# Computed minimum optical phonon frequency, band gap and maximum zone-centre phonon frequency without LO shift of crystals that contain barium

For 8 crystals that contain barium, we calculated the minimum optical phonon frequency, band gap and maximum zone-centre phonon frequency without LO shift with PBEsol, using GPAW 26.7.0. The results are given below.

\begin{tabular}{lrrrr}
\hline
crystal & structure & min. optical phonon at Γ (cm⁻¹) & band gap (eV) & max. phonon at Γ, no LO shift (cm⁻¹) \\
\hline
BaSrHf2O6 & R3m & -135.46 & 3.579 & 846.8 \\
BaPbBr6 & R-3m & -27.94 & 0.000 & 160.2 \\
BaCdSbF & P4/nmm & 38.29 & 0.253 & 226.3 \\
BaHfS3 & I4/mcm & 40.83 & 1.197 & 441.3 \\
BaCdPt & P-6m2 & 51.67 & 0.000 & 154.1 \\
BaPd2Sb2 & P4/mmm & 52.36 & 0.000 & 190.0 \\
Ba2ZnN2 & I4/mmm & 79.24 & 0.365 & 644.7 \\
Ba2ZrTiO6 & Fm-3m & 118.15 & 2.352 & 773.5 \\
\hline
\end{tabular}

The maximum zone-centre phonon frequency without LO shift mostly increases together with the band gap. The trend does not hold for BaHfS3 and Ba2ZnN2. Although the band gap of BaHfS3 is larger (1.197 eV compared with 0.365 eV), its maximum zone-centre phonon frequency without LO shift is lower, at 441.3 cm⁻¹ against 644.7 cm⁻¹. Where the table lists a negative phonon frequency, the frequency is imaginary, and the structure is unstable in the form considered.